### Data brief: density, volume per atom and maximum atomic spin moment of crystals of space group Imm2

Using VASP 6.6.1, PBE calculations were carried out for 6 crystals of space group Imm2. The table holds their calculated density, volume per atom and maximum atomic spin moment.

```
crystal	density (g/cm³)	volume per atom (Å³)	max. spin moment of an atom (μB)
Zr2InMo2Te8	6.644	29.0	0.139
Sr2RhS2O2	4.748	18.7	0.460
Ta4Al7Co	8.524	15.8	0.540
ScTa2FeO8	6.915	11.8	4.012
Co3Re	12.922	11.7	0.957
ZrHfCr3N5	8.016	10.3	2.615
```

- The largest volume per atom in the table belonged to Zr2InMo2Te8 (29.0 Å³), the smallest to ZrHfCr3N5 (10.3 Å³).
- Crystals with a larger maximum atomic spin moment mostly had a smaller volume per atom.
- ScTa2FeO8 and Co3Re went against this tendency. ScTa2FeO8 had the larger maximum atomic spin moment (4.012 μB against 0.957 μB), yet its volume per atom (11.8 Å³) was larger than that of Co3Re (11.7 Å³).

Whether every crystal listed here can be synthesised was not established by the calculations. Some are known only as hypothetical structures.